The following table contains 7 point defects in crystals that contain mercury. For each, the change in volume per atom, distance to the site's neighbours, density of states near the Fermi level and substitution energy were computed with PBEsol in the unnamed code.

| crystal | crystal structure | defect | change in volume (%) | mean distance to neighbours (Å) | DOS within 0.4 eV of the Fermi level (states/eV per atom) | substitution energy (eV) |
|---|---|---|---|---|---|---|
| Cd5HgO6 | C2/m | Au-doped, cell of 36 atoms | 1.74 | 2.27 | 0.1 | 2.719 |
| Ag5HgSn2 | Pm | As-doped, cell of 32 atoms | -0.74 | 2.97 | 0.3 | 0.531 |
| LiHg3 | P6_3/mmc | In-doped, +1.2% biaxial strain in the (0001) plane, cell of 24 atoms | 2.73 | 3.15 | 0.3 | 1.099 |
| KHg2 | Imma | Na-doped, cell of 24 atoms | -2.00 | 3.70 | 0.5 | 0.137 |
| HgPt5P | P4/mmm | Ir-doped, cell of 28 atoms | -0.18 | 2.85 | 0.6 | 1.172 |
| Ac4LiHgGe2 | R-3m | Zn-doped, cell of 32 atoms | -0.77 | 3.26 | 0.8 | 0.476 |
| LaHg | P4/mmm | Zn-doped, +3% biaxial strain in the (001) plane, cell of 32 atoms | -0.46 | 3.53 | 1.1 | 0.631 |

A higher substitution energy mostly goes together with a larger change in volume per atom in this table. One departure from the trend concerns Au-doped Cd5HgO6 and In-doped LiHg3. With a substitution energy of 2.719 eV, Au-doped Cd5HgO6 lies above In-doped LiHg3 at 1.099 eV, but its change in volume per atom, 1.74 %, is smaller than that of In-doped LiHg3, 2.73 %. The substitution energy ranges from 0.137 eV for Na-doped KHg2 to 2.719 eV for Au-doped Cd5HgO6.

Energies are reported for neutral defects, taking the pure elements as the reservoirs for exchanged atoms.